Calculated elastic constant C44 and volume per atom of crystals of space group R-3m

I calculated the elastic constant C44 and volume per atom of 13 crystals of space group R-3m with PET-OMat-S in UPET and list the results in the table below.

| crystal | C44 (GPa) | volume per atom (Å³) |
|---|---|---|
| AgAuPb6 | 8 | 28.50 |
| Zn4CdAu2Pd | 12 | 16.24 |
| Ba2PI | 13 | 41.45 |
| In2TeS | 13 | 26.95 |
| Ca2PBr | 16 | 27.54 |
| FeNi2Bi3S8 | 28 | 21.26 |
| Sc2SeS | 64 | 19.22 |
| TiAl4Co | 82 | 17.37 |
| TiNbAl2Co4 | 105 | 12.85 |
| HfTaSi2 | 107 | 18.04 |
| Zr5Si2C3 | 108 | 15.65 |
| GaAlN2 | 127 | 9.07 |
| Sc7AlN8 | 136 | 11.15 |

Of all entries, Sc7AlN8 has the highest elastic constant C44 (136 GPa) and AgAuPb6 the lowest (8 GPa). A higher elastic constant C44 mostly goes along with a smaller volume per atom in this set. An exception is found for FeNi2Bi3S8 and Zn4CdAu2Pd: the elastic constant C44 of FeNi2Bi3S8 is higher (28 GPa against 12 GPa), yet its volume per atom is larger (21.26 Å³ against 16.24 Å³). The mean elastic constant C44 is 112 GPa for the 4 crystals that contain aluminium and 41 GPa for those that do not.